**Calculated change in volume per atom, substitution energy and distance to the site's neighbours of point defects in crystals that contain selenium**

The table lists the change in volume per atom, substitution energy and distance to the site's neighbours of 8 point defects in crystals that contain selenium, calculated with PBE+D3(BJ) in GPAW.

```
crystal    crystal structure                      defect  change in volume (%)  substitution energy (eV)  mean distance to neighbours (Å)
MoSeS                   C2/m  Te-doped, cell of 24 atoms                 2.517                      1.26                            2.685
WMoSe2S2               P-6m2  Bi-doped, cell of 24 atoms                 5.183                      5.26                            2.639
Mo2SeS3                P-3m1  Bi-doped, cell of 36 atoms                 1.060                      2.00                            2.897
InSe                   P-6m2   I-doped, cell of 32 atoms                 1.784                      0.76                            3.019
GaInSe2                P-6m2  Zn-doped, cell of 32 atoms                -2.260                      0.55                            2.497
NbW2MoSe8               Pmm2   P-doped, cell of 24 atoms                -1.146                      1.18                            2.422
VSbSe4                 P-6m2   W-doped, cell of 24 atoms                -0.244                      0.74                            2.551
Nb4Se5S3                P3m1  Br-doped, cell of 36 atoms                 0.942                     -0.53                            2.656
```

The change in volume per atom mostly rises with the distance to the site's neighbours: a larger distance to the site's neighbours tends to come with a larger change in volume per atom. The trend fails for Bi-doped Mo2SeS3 against Bi-doped WMoSe2S2. With the larger distance to the site's neighbours (2.897 Å against 2.639 Å), Bi-doped Mo2SeS3 has the smaller change in volume per atom (1.060 % against 5.183 %). The change in volume per atom is largest for Bi-doped WMoSe2S2, at 5.183 %, and smallest for Zn-doped GaInSe2, at -2.260 %. Neutral defects only, and atoms are exchanged with the pure elements.